For each of 6 crystals of space group Pmm2 that contain oxygen, the effective electron mass and band gap given in the table were obtained from mBJ calculations carried out with VASP. Prior to these calculations, all structures were relaxed with PBE.

| crystal | electron mass (mₑ) | band gap (eV) |
|---|---|---|
| Zn2Cd2GeSnO8 | 0.309 | 2.2 |
| ZrGeSn2O8 | 0.346 | 2.3 |
| Zr2HfSiO8 | 0.518 | 3.0 |
| Ba2ZrTiO6 | 1.043 | 3.2 |
| Ba2TaBiO6 | 1.443 | 2.7 |
| Zr2HfGeO8 | 0.488 | 2.2 |

The data suggest a general tendency: where the band gap is larger, the effective electron mass is usually larger too. One departure from the trend concerns ZrGeSn2O8 and Zr2HfGeO8. With 2.3 eV against 2.2 eV, ZrGeSn2O8 has the larger band gap, but its effective electron mass (0.346 mₑ) is smaller than that of Zr2HfGeO8 (0.488 mₑ). Of the crystals in the table, 3 contain germanium. Their band gap averages 2.2 eV, against 3.0 eV for the others.